Table of density and lattice parameter a for crystals of the CsCl type

For 12 crystals of the CsCl type I computed the density and lattice parameter a using PBEsol+D4 as implemented in VASP. The values are collected below. The mean atomic mass is not a result of the calculations. It follows directly from the formula.

| crystal | mean atomic mass (u) | density (g/cm³) | a (Å) |
|---|---|---|---|
| TaN | 97 | 16.2 | 2.72 |
| TaTe | 154 | 13.5 | 3.36 |
| PbSe | 143 | 9.6 | 3.67 |
| PbTe | 167 | 9.6 | 3.88 |
| PbS | 120 | 8.9 | 3.55 |
| ZnCu | 64 | 8.8 | 2.89 |
| TiPd | 77 | 8.4 | 3.12 |
| AlRh | 65 | 8.4 | 2.95 |
| SnTe | 123 | 7.8 | 3.75 |
| TiCo | 53 | 7.1 | 2.92 |
| AlNi | 43 | 6.2 | 2.84 |
| TiAl | 37 | 4.0 | 3.15 |

Of all entries, TaN comes out with the highest density (16.2 g/cm³), while TiAl has the lowest (4.0 g/cm³). There is a tendency for the mean atomic mass to be higher in crystals whose density is higher, but it does not hold for every pair. An exception I find is ZnCu, whose density (8.8 g/cm³) is higher than that of SnTe (7.8 g/cm³) while its mean atomic mass (64 u) is lower than that of SnTe (123 u). SnTe is less dense than ZnCu despite its heavier atoms, because each atom occupies more volume (26.37 Å³ against 12.10 Å³). I see the same kind of exception for TaN and PbSe. With 16.2 g/cm³, TaN has a higher density than PbSe with 9.6 g/cm³, but its mean atomic mass of 97 u is lower than the 143 u of PbSe. PbSe has the heavier atoms of the two and is still less dense than TaN. The reason is that its atoms take up more room: 24.76 Å³ per atom against 10.01 Å³. The 3 crystals that contain aluminium have a mean density of 6.2 g/cm³, the others one of 10.0 g/cm³.